# Results: effective hole mass and effective electron mass for crystals that contain selenium

The table below lists the effective hole mass and effective electron mass of 9 crystals that contain selenium, which I calculated with optB88-vdW in CP2K 2026.2. I did not relax the structures with the method used for these numbers. They were relaxed with r2SCAN first.

<table>
<tr><th>crystal</th><th>structure</th><th>hole mass (mₑ)</th><th>electron mass (mₑ)</th></tr>
<tr><td>SrSeS</td><td>Cmme</td><td>0.787</td><td>0.76</td></tr>
<tr><td>Mg3ZnTeSe3</td><td>Imma</td><td>0.545</td><td>0.50</td></tr>
<tr><td>SrSe2</td><td>I4/mmm</td><td>0.676</td><td>0.45</td></tr>
<tr><td>Mg6Zn2Te7Se</td><td>Imm2</td><td>0.521</td><td>0.27</td></tr>
<tr><td>ZnPb2Te2Se</td><td>P3m1</td><td>0.553</td><td>0.19</td></tr>
<tr><td>Zn2Cd3Se2S3</td><td>Cm</td><td>0.252</td><td>0.10</td></tr>
<tr><td>Zn3CdTeSe3</td><td>R3m</td><td>0.197</td><td>0.07</td></tr>
<tr><td>Zn3CdTe2Se2</td><td>Cmm2</td><td>0.172</td><td>0.07</td></tr>
<tr><td>Zn3CdTe3Se</td><td>R3m</td><td>0.167</td><td>0.07</td></tr>
</table>

On the whole, the effective hole mass is larger where the effective electron mass is larger. Mg3ZnTeSe3 and SrSe2 go against this. Mg3ZnTeSe3 has the larger effective electron mass of the two, 0.50 mₑ compared with 0.45 mₑ, but its effective hole mass, 0.545 mₑ, is smaller than the 0.676 mₑ of SrSe2. The effective hole mass ranges from 0.167 mₑ for Zn3CdTe3Se to 0.787 mₑ for SrSeS.